In the following table you will find 6 crystals of space group P-4m2 together with their density, lattice parameter c, band gap and volume per atom. All of these numbers were calculated with AM05+U in VASP 6.6.1.

| crystal | density (g/cm³) | c (Å) | band gap (eV) | volume per atom (Å³) |
|---|---|---|---|---|
| Ni2AsBr | 6.425 | 6.490 | 0.17 | 17.588 |
| MgMnSe2 | 3.747 | 5.954 | 2.48 | 26.282 |
| MgMnS2 | 2.630 | 5.665 | 3.17 | 22.627 |
| Gd2O3 | 7.428 | 5.590 | 1.45 | 16.207 |
| In2O3 | 6.501 | 5.202 | 0.00 | 14.184 |
| Al2O3 | 3.305 | 4.728 | 0.26 | 10.247 |

I find the largest lattice parameter c for Ni2AsBr, 6.490 Å, and the smallest for Al2O3, 4.728 Å. A larger volume per atom usually goes with a larger lattice parameter c here. Compare MgMnSe2 with Ni2AsBr. Although MgMnSe2 has the larger volume per atom, 26.282 Å³ against 17.588 Å³, its lattice parameter c of 5.954 Å is smaller than that of Ni2AsBr, 6.490 Å.